**Calculated work function, density of states near the Fermi level and surface energy of films with (001) faces**

The table lists the work function, density of states near the Fermi level and surface energy of 7 films with (001) faces, calculated with PBE in VASP 6.6.1.

```
crystal	crystal structure	film	work function (eV)	DOS within 0.2 eV of the Fermi level (states/eV per atom)	surface energy (J/m²)
ScHf4N5(001)	I4/m	6.8 Å	2.2	0.3	1.4
Ga(001)	Cmce	9.3 Å	4.1	0.3	0.6
W(001)	bcc	8.0 Å	4.1	1.2	4.0
Ta2VC3(001)	Immm	4.7 Å	4.2	0.8	3.5
Cd2Ni3Sn2(001)	C2/m	14.7 Å	4.2	0.7	0.8
Co3Cu2(001)	Immm	6.3 Å	4.5	0.9	1.7
NbWMo(001)	Cmcm	6.8 Å	4.6	1.1	2.9
```

The surface energy ranges from 0.6 J/m² for Ga(001) to 4.0 J/m² for W(001). The surface energy and the density of states near the Fermi level tend to rise together. Where the surface energy is higher, the density of states near the Fermi level is mostly higher. ScHf4N5(001) departs from the tendency relative to Cd2Ni3Sn2(001): a higher surface energy (1.4 J/m² against 0.8 J/m²) with a lower density of states near the Fermi level (0.3 states/eV per atom against 0.7 states/eV per atom).